# Calculated density and elastic constant C33 of crystals that contain bismuth

Below are calculated values of the density and elastic constant C33 for 8 crystals that contain bismuth. The method is PBE+D3(BJ), and the program is GPAW.

```
crystal    structure  density (g/cm³)  C33 (GPa)
Bi2Se3          R-3m             7.74         47
BiSbTeSe2        R3m             7.11         49
Bi2Te3          R-3m             7.96         50
CaMg2Bi2       P-3m1             5.78         66
BaLiBi         P-62m             6.01         63
BiSbTe3          R3m             7.33         50
Bi2S3           R-3m             6.72         40
BiI3           P-31m             5.78         17
```

The elastic constant C33 of CaMg2Bi2 is 66 GPa, the highest in the table. The elastic constant C33 of BiI3 is 17 GPa, the lowest. The density does not follow the elastic constant C33 in any clear way in this table. Along Bi2S3 40 GPa, Bi2Se3 47 GPa, Bi2Te3 50 GPa, one element is replaced by the next one down its group. Each step raises the elastic constant C33.